Calculations with PBEsol in Quantum ESPRESSO 7.5 gave the surface energy and mean nearest-neighbour distance of 17 films with (001) faces. The table below shows the results.

| crystal | crystal structure | film | surface energy (J/m²) | mean nearest-neighbour distance (Å) |
|---|---|---|---|---|
| TiTa2C3(001) | Immm | 18.7 Å | 4.054 | 2.1624 |
| FeCo2(001) | I4/mmm | 10.6 Å | 3.101 | 2.4493 |
| Hf2Au(001) | I4/mmm | 11.5 Å | 2.897 | 2.9158 |
| Fe2MoB4(001) | Immm | 6.3 Å | 2.776 | 1.9366 |
| TiC(001) | rock salt | 8.6 Å | 1.925 | 2.1044 |
| WMo2Si2Ge4(001) | C2/m | 6.2 Å | 1.713 | 2.5798 |
| AlPt(001) | P2_13 | 4.9 Å | 1.634 | 2.5035 |
| TiN(001) | rock salt | 12.6 Å | 1.463 | 2.0561 |
| In3Ru(001) | P4_2/mnm | 3.6 Å | 1.390 | 2.6766 |
| Al2Cu(001) | P2/m | 6.6 Å | 1.114 | 2.6287 |
| Zn(001) | fcc | 7.7 Å | 1.068 | 2.7034 |
| ZrTiO4(001) | I4_1/a | 7.8 Å | 1.052 | 1.8829 |
| Bi2O3(001) | Pccn | 8.4 Å | 0.994 | 2.1080 |
| InN(001) | rock salt | 14.0 Å | 0.927 | 2.3072 |
| CuAuSn2(001) | Pnnm | 4.3 Å | 0.858 | 2.6373 |
| CdSb(001) | Pbca | 8.5 Å | 0.316 | 2.7867 |
| BiS2(001) | C2/m | 22.0 Å | 0.214 | 2.4437 |

TiTa2C3(001) has the highest surface energy in the table (4.054 J/m²). The lowest belongs to BiS2(001) (0.214 J/m²). The surface energy does not follow the mean nearest-neighbour distance in any clear way here.